The following table gathers the Drude plasma energy, product of resistivity and mean free path and maximum zone-centre phonon frequency without LO shift of 14 crystals that contain germanium. All values come from calculations with PBE, carried out in VASP.

| crystal | structure | Drude plasma energy (eV) | resistivity × mean free path (×10⁻¹⁶ Ω m²) | max. phonon at Γ, no LO shift (cm⁻¹) |
|---|---|---|---|---|
| MoSiGe | I4mm | 2.2 | 56.12 | 349 |
| WMoSi2Ge2 | P4mm | 2.5 | 47.43 | 363 |
| MoGe2 | I4/mmm | 2.5 | 36.10 | 256 |
| TiGe | rock salt | 2.3 | 34.83 | 288 |
| Ni3Ge | Cu3Au type | 1.7 | 26.69 | 279 |
| WGe | WC type | 3.5 | 21.87 | 271 |
| ZrWGe | P3m1 | 3.6 | 17.71 | 266 |
| Ru2SiGe | P4/mmm | 5.8 | 15.19 | 268 |
| ZrTaGe2 | R-3m | 4.1 | 15.09 | 243 |
| Fe3Ge | Cu3Au type | 3.7 | 11.43 | 273 |
| CdAg2Ge | Heusler | 6.4 | 11.35 | 112 |
| PdIrGe | P4/nmm | 4.4 | 10.89 | 271 |
| FeCo2Ge | Heusler | 5.7 | 9.92 | 239 |
| PdSiGe | P4/nmm | 7.5 | 8.15 | 389 |

In most cases, a crystal with a higher Drude plasma energy has a smaller product of resistivity and mean free path, though this should be read as a tendency rather than a strict rule. Looking closely, WMoSi2Ge2 and Ni3Ge do not fit the pattern. The Drude plasma energy is 2.5 eV for WMoSi2Ge2 and 1.7 eV for Ni3Ge, while the product of resistivity and mean free path is 47.43 ×10⁻¹⁶ Ω m² for WMoSi2Ge2 and 26.69 ×10⁻¹⁶ Ω m² for Ni3Ge, so the product of resistivity and mean free path of WMoSi2Ge2 is larger. Among the crystals, 3 contain molybdenum. Their Drude plasma energy averages 2.4 eV, and that of the others averages 4.4 eV.